Here you find 8 crystals of space group P3m1 that contain carbon. For each of them, the formation energy and mean nearest-neighbour distance were calculated with r2SCAN in the unnamed plane-wave code, and the table shows the results. Keep in mind that these results do not show whether every crystal here can actually be made, and some are known only from calculations.

```json
[
  {"crystal": "Nb4P3C", "formation energy (eV/atom)": -0.759, "mean nearest-neighbour distance (Å)": 2.44},
  {"crystal": "Nb2Mo2CN3", "formation energy (eV/atom)": -0.728, "mean nearest-neighbour distance (Å)": 2.18},
  {"crystal": "TiTaC", "formation energy (eV/atom)": -0.722, "mean nearest-neighbour distance (Å)": 2.15},
  {"crystal": "HfSi4C5", "formation energy (eV/atom)": -0.232, "mean nearest-neighbour distance (Å)": 1.91},
  {"crystal": "TaRuCN", "formation energy (eV/atom)": -0.203, "mean nearest-neighbour distance (Å)": 2.07},
  {"crystal": "Si4Ge2SnC3", "formation energy (eV/atom)": 0.091, "mean nearest-neighbour distance (Å)": 2.10},
  {"crystal": "TiSi2GeSn2C2", "formation energy (eV/atom)": 0.530, "mean nearest-neighbour distance (Å)": 2.20},
  {"crystal": "Ge3Pb2C", "formation energy (eV/atom)": 0.559, "mean nearest-neighbour distance (Å)": 2.32}
]
```

The mean nearest-neighbour distance ranges from 1.91 Å for HfSi4C5 to 2.44 Å for Nb4P3C. If you sort the crystals by formation energy, the mean nearest-neighbour distance column shows no clear pattern.